Here you will find 12 point defects in crystals that contain zirconium, each with its outward shift of the neighbours, defect formation energy and maximum shift of a host atom. None of these values are measured. They come from PET-OMAD-S calculations run in UPET 0.3.1.

| crystal | crystal structure | defect | mean outward shift of neighbours (Å) | defect formation energy (eV) | max. shift of a host atom (Å) |
|---|---|---|---|---|---|
| Zr2WSi2 | P4/mbm | Zr vacancy, cell of 29 atoms | -0.152 | 4.199 | 0.267 |
| SrZrAs2 | R-3m | Zr vacancy, cell of 27 atoms | -0.043 | 6.229 | 0.091 |
| Zr2Hf3N5 | C2/m | Hf-on-Zr antisite, cell of 30 atoms | -0.042 | 0.104 | 0.044 |
| ZrHfN | Pmn2_1 | Hf-on-Zr antisite, cell of 24 atoms | -0.027 | 0.049 | 0.030 |
| Zr4Al3 | P6/mmm | Al-on-Zr antisite (8-fold site), cell of 28 atoms | 0.011 | -0.189 | 0.076 |
| ZrHf4N5 | I4/m | N vacancy (next to 4 Hf and 2 Zr), cell of 29 atoms | 0.021 | 3.228 | 0.032 |
| ZrTi2Pb3O9 | Pm | Zr-on-Pb antisite (4-fold site), cell of 30 atoms | 0.025 | -2.555 | 0.832 |
| ZrOs | CsCl type | Zr-on-Os antisite, cell of 32 atoms | 0.054 | 0.854 | 0.054 |
| Zr2HfCN2 | Immm | N vacancy, cell of 29 atoms | 0.059 | 3.667 | 0.069 |
| Zr3Hf2N5 | R-3m | Hf vacancy, cell of 29 atoms | 0.096 | 2.905 | 0.102 |
| Zr4TiC5 | C2/m | C vacancy (next to 1 Ti and 5 Zr), cell of 29 atoms | 0.101 | 0.953 | 0.170 |
| Zr2CN | Pmmm | Zr vacancy (next to 2 C and 4 N), +3% biaxial strain in the (100) plane, cell of 31 atoms | 0.122 | 5.508 | 0.134 |

Of the crystals listed, the Zr-on-Pb antisite in ZrTi2Pb3O9 has the largest maximum shift of a host atom (0.832 Å) and the Hf-on-Zr antisite in ZrHfN the smallest (0.030 Å). In this table the maximum shift of a host atom and the outward shift of the neighbours show no clear relation.

The defects are neutral. Their energies are given for atoms exchanged with the pure elements.